Computed density of states near the Fermi level and distance to the site's neighbours of point defects in crystals that contain zinc

Calculated values of density of states near the Fermi level and distance to the site's neighbours follow for 8 point defects in crystals that contain zinc. Method: r2SCAN. Program: unnamed code.

```
crystal,crystal structure,defect,DOS within 0.4 eV of the Fermi level (states/eV per atom),mean distance to neighbours (Å)
HfZn2,cubic Laves,"Zr-doped, cell of 24 atoms",0.90,3.06
Zn5Au,P-62m,3.33% Al,0.22,2.76
VZn3,Cu3Au type,"In-doped, cell of 32 atoms",0.46,2.75
CaZn2Sb2,P-3m1,"Cu-doped, cell of 30 atoms",0.11,2.67
ZnNiSe2,R-3m,"Ga-doped, −1.6% biaxial strain in the (0001) plane, cell of 28 atoms",0.61,2.66
Na6ZnSn2,C2/m,12.5% Sb,0.14,2.59
Ba3Zn2Au2P4,P-3m1,"Ga-doped, cell of 44 atoms",0.21,2.55
ZnCdO2,R-3m,"In-doped, cell of 28 atoms",0.04,2.22
```

The trend is positive. Crystals whose density of states near the Fermi level is higher usually show a larger distance to the site's neighbours. The trend fails for Ga-doped ZnNiSe2 and Zn5Au with 3.33% Al. Of the two, Ga-doped ZnNiSe2 has the higher density of states near the Fermi level, at 0.61 states/eV per atom against 0.22 states/eV per atom. Yet its distance to the site's neighbours of 2.66 Å is smaller than the 2.76 Å of Zn5Au with 3.33% Al.